Band gaps of crystals that contain selenium from calculation

This table holds calculated values, not measured ones: the band gaps of 8 crystals that contain selenium, obtained with r2SCAN+D4 in VASP 6.6.1. For the structures themselves I relied on a prior relaxation with PBE+D3(BJ). The column for mean atomic mass needs no calculation. It follows from the formula of each crystal.

```
crystal     structure  mean atomic mass (u)  band gap (eV)
Ga2SeS           P3m1                 62.62          1.573
Al2SeS         P6_3mc                 41.25          1.517
AlGa2InSe4       P3m1                 74.64          1.125
In4Se3S         P-6m2                 91.03          0.760
In4TeSe2S         R3m                 97.11          0.622
Bi3SbTe5Se         Pm                146.57          0.431
TeSe               C2                103.29          0.272
Te5Se              C2                119.50          0.177
```

As a tendency, the band gap falls as the mean atomic mass rises in this table. Ga2SeS and Al2SeS go against this: with 62.62 u against 41.25 u, Ga2SeS has the higher mean atomic mass, while its band gap (1.573 eV) is larger than that of Al2SeS (1.517 eV). Of all the crystals here, Ga2SeS has the largest band gap (1.573 eV), while Te5Se has the smallest (0.177 eV).